The minimum direct gap, lattice parameter a and lattice parameter b given here for 6 crystals of space group Imm2 that contain phosphorus are computed values. They come from HSE06 calculations carried out with VASP. The mean atomic mass is derived from the formula of each crystal. It is not an output of the calculations.

\begin{tabular}{lrrrr}
\hline
crystal & minimum direct gap (eV) & a (Å) & b (Å) & mean atomic mass (u) \\
\hline
Al2BP3 & 1.902 & 3.59 & 10.942 & 26 \\
Ga2BP3 & 1.923 & 3.60 & 10.883 & 41 \\
Ga2BAs2P & 1.353 & 3.69 & 11.241 & 55 \\
In2BP3 & 1.327 & 3.76 & 11.468 & 56 \\
Al2GaP3 & 2.631 & 3.86 & 11.600 & 36 \\
AlGa2As2P & 2.223 & 3.96 & 11.890 & 58 \\
\hline
\end{tabular}

The lattice parameter a generally increases with the lattice parameter b. This holds for most, though not necessarily all, of the crystals. Al2BP3 and Ga2BP3 run against this trend. Al2BP3 has the larger lattice parameter b (10.942 Å against 10.883 Å). Yet its lattice parameter a is smaller, at 3.59 Å against 3.60 Å. Of all crystals listed, AlGa2As2P has the largest lattice parameter b (11.890 Å). Ga2BP3 has the smallest lattice parameter b (10.883 Å). For Al2BP3 10.942 Å, Ga2BP3 10.883 Å, In2BP3 11.468 Å, the lattice parameter b is not monotonic. The only change along the series is one element descending its group.